Density and mean nearest-neighbour distance in crystals of space group P2_1/m, computed values

Below are 7 crystals of space group P2_1/m. We calculated their density and mean nearest-neighbour distance with SevenNet-l3i5+D3(BJ), using SevenNet. The mean atomic mass is not a calculated result. It follows from the formula.

| crystal | density (g/cm³) | mean atomic mass (u) | mean nearest-neighbour distance (Å) |
|---|---|---|---|
| Mo2Se3S | 6.6 | 76.81 | 2.473 |
| HfS3 | 5.8 | 68.67 | 2.331 |
| CdSnO2 | 6.6 | 65.78 | 2.142 |
| ZrHfO4 | 8.2 | 55.62 | 2.071 |
| Ag2CO3 | 6.1 | 45.96 | 1.608 |
| MgSnO2 | 4.5 | 43.75 | 2.049 |
| Ge2SiN4 | 4.6 | 32.77 | 1.781 |

Ag2CO3 has the smallest mean nearest-neighbour distance of all entries. Mo2Se3S has the largest mean nearest-neighbour distance. Crystals with a larger mean nearest-neighbour distance tend to have a higher mean atomic mass as well. Take MgSnO2 and Ag2CO3. The mean nearest-neighbour distance of MgSnO2 is larger (2.049 Å vs. 1.608 Å), but its mean atomic mass is lower (43.75 u vs. 45.96 u). This goes against the trend.